Density, mean nearest-neighbour distance and maximum zone-centre phonon frequency without LO shift across crystals that contain cobalt

The table lists the density, mean nearest-neighbour distance and maximum zone-centre phonon frequency without LO shift of 10 crystals that contain cobalt, calculated with MACE-MPA-0 in MACE.

| crystal | density (g/cm³) | mean nearest-neighbour distance (Å) | max. phonon at Γ, no LO shift (cm⁻¹) |
|---|---|---|---|
| Co7W (Pmm2) | 10.87 | 2.47 | 242 |
| CoWSi2 (P4/mmm) | 10.25 | 2.46 | 313 |
| CoPd2PtGe4 (Pm) | 10.04 | 2.45 | 233 |
| CoCu2Ag (C2/m) | 9.13 | 2.59 | 219 |
| CoNiCu (Cm) | 8.91 | 2.47 | 262 |
| CoNi2Cu (P2/m) | 8.90 | 2.49 | 278 |
| VCo3 (I4/mmm) | 8.54 | 2.49 | 226 |
| CoNiC2 (P4/mmm) | 7.57 | 2.13 | 394 |
| Co2PdIrSi8 (P4/mmm) | 6.21 | 2.35 | 348 |
| CoNiSi4Ge2 (Pm) | 5.12 | 2.32 | 354 |

The table shows a tendency for the maximum zone-centre phonon frequency without LO shift to decrease as the mean nearest-neighbour distance increases. Compare CoNi2Cu with CoPd2PtGe4: CoNi2Cu has the larger mean nearest-neighbour distance (2.49 Å versus 2.45 Å) but the higher maximum zone-centre phonon frequency without LO shift (278 cm⁻¹ versus 233 cm⁻¹). Compare CoWSi2 and CoPd2PtGe4: similar mean nearest-neighbour distances (2.46 Å, 2.45 Å), clearly different maximum zone-centre phonon frequencies without LO shift (313 cm⁻¹, 233 cm⁻¹). Of the crystals, 3 contain silicon. Their mean maximum zone-centre phonon frequency without LO shift is 338 cm⁻¹, compared with 265 cm⁻¹ for the rest.